Point defects in crystals that contain silicon, calculated outward shift of the neighbours and maximum shift of a host atom

Each row gives the outward shift of the neighbours and maximum shift of a host atom of one of 6 point defects in crystals that contain silicon, as calculated with rev-vdW-DF2 in VASP 6.6.1.

```
crystal  crystal structure                                                                 defect  mean outward shift of neighbours (Å)  max. shift of a host atom (Å)
SiO2                I4/mcm                                            O vacancy, cell of 23 atoms                                 −0.05                          0.085
SiGeO4               P-4m2                                           Si vacancy, cell of 23 atoms                                 −0.09                          0.259
SiSe2                 Ibam  Si vacancy, +1.5% biaxial strain in the (100) plane, cell of 35 atoms                                 −0.40                          0.516
SiC                  P-6m2                       Si-on-C antisite (site 1 of 2), cell of 36 atoms                                 −0.05                          0.794
SiS2                  Ibam                                           Si vacancy, cell of 35 atoms                                 −0.44                          0.942
Si7GeC4               P3m1                             Si vacancy (site 3 of 7), cell of 35 atoms                                  0.00                          2.905
```

Here maximum shift of a host atom and outward shift of the neighbours vary without a clear connection. Outward shift of the neighbours ranges from −0.44 Å for the Si vacancy in SiS2 to 0.00 Å for the Si vacancy in Si7GeC4.